The table below lists the minimum direct gap and effective hole mass of 6 crystals of space group R3m. All values were calculated with LDA in FLEUR. All structures were first relaxed with PBE+D3(BJ). Only then were the listed properties calculated, with a different method.

| crystal | minimum direct gap (eV) | hole mass (mₑ) |
|---|---|---|
| InSbS3 | 0.77 | 0.6 |
| GaInS2 | 0.71 | 0.2 |
| MoS2 | 1.77 | 0.7 |
| MoSeS | 1.67 | 0.8 |
| TaBiC2 | 1.16 | 0.7 |
| Sb2Te2S | 0.45 | 0.3 |

Among these crystals the effective hole mass is largest for MoSeS and smallest for GaInS2, with values of 0.8 mₑ and 0.2 mₑ. The effective hole mass and the minimum direct gap tend to go together here. Where the effective hole mass is larger, the minimum direct gap is mostly larger as well. MoSeS and MoS2 show an exception. The effective hole mass is larger for MoSeS (0.8 mₑ, against 0.7 mₑ for MoS2), yet the minimum direct gap of MoSeS is smaller: 1.67 eV against 1.77 eV.